## Worked example: density of states near the Fermi level, formation energy and Poisson's ratio of crystals of two elements

For this exercise we take 9 crystals of two elements and tabulate their density of states near the Fermi level, formation energy and Poisson's ratio. Every value was calculated with PBE, using CP2K.

| crystal | structure | DOS within 0.2 eV of the Fermi level (states/eV per atom) | formation energy (eV/atom) | Poisson's ratio |
|---|---|---|---|---|
| Ru3Sb | Pmmn | 1.05 | 0.27 | 0.3617 |
| TaW | CsCl type | 0.73 | -0.09 | 0.3641 |
| AlGa | R-3m | 0.41 | 0.04 | 0.4274 |
| VMn | CsCl type | 0.36 | -0.28 | 0.2919 |
| TaC | zinc blende | 0.35 | -0.19 | 0.3347 |
| Al3Ir | Pmm2 | 0.25 | -0.43 | 0.3687 |
| ScSb | rock salt | 0.18 | -0.98 | 0.2620 |
| YBi | rock salt | 0.15 | -0.91 | 0.2611 |
| GeSn | zinc blende | 0.05 | 0.05 | 0.2260 |

The highest Poisson's ratio in the table belongs to AlGa, at 0.4274, and the lowest to GeSn, at 0.2260. Crystals with a higher Poisson's ratio tend, on the whole, to have a higher density of states near the Fermi level as well. Compare AlGa with Ru3Sb. The Poisson's ratio of AlGa is higher (0.4274 against 0.3617), while its density of states near the Fermi level is lower (0.41 states/eV per atom against 1.05 states/eV per atom). A near match in Poisson's ratio between Ru3Sb and Al3Ir (0.3617 against 0.3687) does not carry over to the density of states near the Fermi level, which is 1.05 states/eV per atom for Ru3Sb and 0.25 states/eV per atom for Al3Ir.